## Crystals of space group R-3m: density and elastic constant C44

The following density and elastic constant C44 of 9 crystals of space group R-3m come from calculations I ran in MACE with MACE-MPA-0.

```
crystal      density (g/cm³)  C44 (GPa)
AgMo                   10.28      33.81
Fe3Ni4Pt               10.27      72.61
TaNbGa2Fe4             10.00      87.98
LuNbC2                  9.47     149.23
MgPtO2                  8.81      47.34
Li4AlAgPt2              8.29      14.62
GeSb2Te2Se2             6.32      10.43
ZrNbO4                  6.25     139.84
Mg3ZnO4                 4.30      74.18
```

Sorting by density does not bring the elastic constant C44 into any clear order. The 3 crystals that contain oxygen have a mean density of 6.45 g/cm³, against 9.11 g/cm³ for the others. Although the density of GeSb2Te2Se2 (6.32 g/cm³) is close to that of ZrNbO4 (6.25 g/cm³), their values of elastic constant C44, 10.43 GPa and 139.84 GPa, are well separated.